**Results for selenium-doped crystals that contain tellurium: gap between filled and empty levels, change in volume per atom and distance to the site's neighbours**

The table lists the gap between filled and empty levels, change in volume per atom and distance to the site's neighbours of 9 selenium-doped crystals that contain tellurium, calculated with PBE in VASP.

```
crystal     crystal structure                                                                defect  gap between filled and empty levels (eV)  change in volume (%)  mean distance to neighbours (Å)
La2Sb2TeS              P4/nmm                                            Se-doped, cell of 24 atoms                                     0.035                   0.7                           3.0709
Pb2TeS                   R-3m  Se-doped, −1.5% biaxial strain in the (0001) plane, cell of 28 atoms                                     0.363                   0.5                           3.0921
Cu3TeS3Cl                 R3m  Se-doped, +0.8% biaxial strain in the (0001) plane, cell of 32 atoms                                     0.000                  -0.2                           2.3857
Li2MoSiTe6                 Cm                                            Se-doped, cell of 30 atoms                                     0.238                  -1.0                           2.5478
Cd3HgTe4                  R3m                                            Se-doped, cell of 32 atoms                                     0.026                  -1.2                           2.7366
Mg2Cd3Te5                 R3m                                            Se-doped, cell of 30 atoms                                     0.969                  -1.3                           2.7159
ZnTe              zinc blende                                            Se-doped, cell of 32 atoms                                     1.034                  -1.3                           2.5314
MgCdTe2                 P-4m2                                            Se-doped, cell of 32 atoms                                     1.337                  -1.4                           2.6780
MgTe              zinc blende                                            Se-doped, cell of 32 atoms                                     2.261                  -1.5                           2.6362
```

Of all entries, the gap between filled and empty levels was largest for Se-doped MgTe (2.261 eV) and smallest for Se-doped Cu3TeS3Cl (0.000 eV). Crystals with a larger change in volume per atom mostly had a smaller gap between filled and empty levels. A counterexample was Se-doped Pb2TeS compared with Se-doped Cd3HgTe4. Its change in volume per atom of 0.5 % exceeded the -1.2 % of Se-doped Cd3HgTe4, but its gap between filled and empty levels of 0.363 eV was larger than the 0.026 eV of Se-doped Cd3HgTe4.